The data set covers 15 crystals that contain germanium. Their elastic constant C13, minimum optical phonon frequency and density are computed values, from PET-OMat-S calculations run in UPET 0.3.1. Mean atomic mass depends only on the formula, so it is listed as given rather than computed.

```
crystal     structure  C13 (GPa)  mean atomic mass (u)  min. optical phonon at Γ (cm⁻¹)  density (g/cm³)
Si4GePbN8         I-4      159.9                 36.02                            121.3              5.3
TiGe3C4          P3m1       68.3                 39.23                             97.7              5.2
Mg8SiGe2Sn     I4/mmm       20.8                 40.54                             99.2              2.9
Fe4Si3Ge           R3      108.5                 47.53                            171.4              6.9
CrFeCu4Ge2       R-3m       77.3                 63.41                             37.6              7.9
ZrCo6NiGe5      P-6m2       98.1                 66.67                            -77.2              8.5
Ge4SnC           P3m1       39.2                 70.21                             42.0              5.3
Fe6PtGe        P4/mmm      128.9                 75.35                            105.7             10.0
Mn6GePb        P4/mmm       81.5                 76.18                            113.0              9.6
TiNiPd2Ge2      P-6m2       74.5                 77.44                            -42.5              8.7
Si2Ge3Pb         P3m1       33.7                 80.21                             36.4              5.3
Ru6SiGe2          P-6      160.3                 86.64                             59.1             10.1
WSiGe          P4/nmm       87.9                 94.85                            115.9             10.8
W6Si2Ge         P-62m      221.7                136.87                             41.3             15.0
Lu2GeTe         I-42d       35.6                137.54                             20.4              6.3
```

- In most cases, the entries with a higher elastic constant C13 are also those with a higher density.
- Si4GePbN8 and TiNiPd2Ge2 go against this tendency. The elastic constant C13 of Si4GePbN8 is higher (159.9 GPa compared with 74.5 GPa), but its density, at 5.3 g/cm³, is lower than the 8.7 g/cm³ of TiNiPd2Ge2.
- At 221.7 GPa, the elastic constant C13 of W6Si2Ge is the highest in the table, whereas that of Mg8SiGe2Sn, at 20.8 GPa, is the lowest.

Negative values in the table of phonon frequencies denote imaginary frequencies, which indicate that the structure is not stable in this form.